For 11 crystals that contain aluminium, effective electron mass and effective hole mass were computed with the unnamed plane-wave code at the r2SCAN+D3(BJ) level and are collected below.

| crystal | structure | electron mass (mₑ) | hole mass (mₑ) |
|---|---|---|---|
| LaLuAl2O6 | P-3m1 | 0.40 | 2.08 |
| Al2Se5 | C2/m | 0.29 | 0.81 |
| Y3AlN4 | Pm | 0.36 | 0.80 |
| AlInCu2S4 | P-3m1 | 0.34 | 0.75 |
| Al2InN3 | Cmc2_1 | 0.28 | 0.68 |
| Al8Se5S3 | P3m1 | 0.55 | 0.58 |
| InAlN2 | P3m1 | 0.18 | 0.50 |
| AlIn3N4 | Pm | 0.11 | 0.29 |
| AlGaCu2Te4 | I-4 | 0.23 | 0.25 |
| Al2Ga2GeSb2Te | C2 | 0.17 | 0.24 |
| Al3GaGeSb2Te | Cm | 0.16 | 0.20 |

With 0.55 mₑ, the effective electron mass of Al8Se5S3 is the largest in the set. At the other end, AlIn3N4 has 0.11 mₑ. A larger effective electron mass mostly goes with a larger effective hole mass, though not in every case. An exception is Al8Se5S3, whose effective electron mass of 0.55 mₑ exceeds that of Al2Se5 (0.29 mₑ), yet whose effective hole mass (0.58 mₑ) is smaller than that of Al2Se5 (0.81 mₑ). The 3 crystals that contain tellurium have a mean effective electron mass of 0.19 mₑ, the others 0.31 mₑ.